Here you find 19 point defects in crystals that contain silicon with their change in volume per atom and density of states near the Fermi level, each calculated with r2SCAN in VASP 6.6.1.

| crystal | crystal structure | defect | change in volume (%) | DOS within 0.4 eV of the Fermi level (states/eV per atom) |
|---|---|---|---|---|
| La3Si2 | P4/mbm | Ge-doped, cell of 30 atoms | 0.160 | 0.893 |
| Ti2Pt2SiGe | Pmn2_1 | Al-doped, cell of 24 atoms | 0.687 | 0.476 |
| Ti5NiPd2Si8 | Pm | 20% Ta | 0.605 | 0.445 |
| NiSi | P2_13 | 12.5% Al | 6.460 | 0.400 |
| NbSiC2 | P3m1 | 25% N | -2.568 | 0.348 |
| TiTaMo2Si8 | C222 | 6.25% Ga | 0.584 | 0.337 |
| TiSi2 | Fddd | 8.33% V | -0.999 | 0.324 |
| TaSi2 | P6_222 | Ge-doped, cell of 27 atoms | 0.612 | 0.286 |
| Co2NiSi6 | P-3m1 | 12.5% Fe | 0.160 | 0.276 |
| CaSi2 | R-3m | Y-doped, cell of 36 atoms | -0.657 | 0.274 |
| PdPtSi2 | Pmc2_1 | 25% Zn | 0.168 | 0.273 |
| CoNiSi4 | R-3m | Ge-doped, cell of 24 atoms | 0.968 | 0.176 |
| Pt2Ir2Si3Ge | Pm | 8.33% As | 0.730 | 0.160 |
| Si2GeSn | P3m1 | 12.5% In | 2.822 | 0.148 |
| SiGe2C | R3m | 25% Ga | 1.999 | 0.145 |
| Si5GeC4 | I-4m2 | 12.5% P | 5.761 | 0.140 |
| SiGeSn | P3m1 | 12.5% Ga | -2.184 | 0.109 |
| Si2GeC | Cm | 8.33% Ga | 0.377 | 0.106 |
| Si3C | C2/m | 25% B | 0.636 | 0.101 |

Of all entries, NiSi with 12.5% Al shows the largest change in volume per atom (6.460 %) and NbSiC2 with 25% N the smallest (-2.568 %). The density of states near the Fermi level goes up and down with no clear dependence on the change in volume per atom.